The volume per atom, elastic constant C12 and minimum optical phonon frequency of 6 crystals of space group Im-3m were computed in SevenNet at the SevenNet-l3i5 level and are listed here.

| crystal | volume per atom (Å³) | C12 (GPa) | min. optical phonon at Γ (cm⁻¹) |
|---|---|---|---|
| RuW7 | 16.071 | 275.29 | 102.4 |
| Rh3Ru5 | 14.002 | 255.40 | −115.5 |
| Cu3Ru5 | 13.341 | 237.34 | −96.5 |
| Ni7Ru | 11.179 | 233.30 | −91.0 |
| Co7Ru | 11.111 | 173.01 | −97.9 |
| Ti3Co5 | 12.274 | 152.80 | −69.3 |

In most pairs, the crystal with the higher elastic constant C12 also has the larger volume per atom. The tendency fails for Ni7Ru and Ti3Co5. Although Ni7Ru has the higher elastic constant C12, 233.30 GPa against 152.80 GPa, its volume per atom of 11.179 Å³ is smaller than the 12.274 Å³ of Ti3Co5. Phonon frequencies below zero in this table are imaginary frequencies and mark the structure as unstable in this form.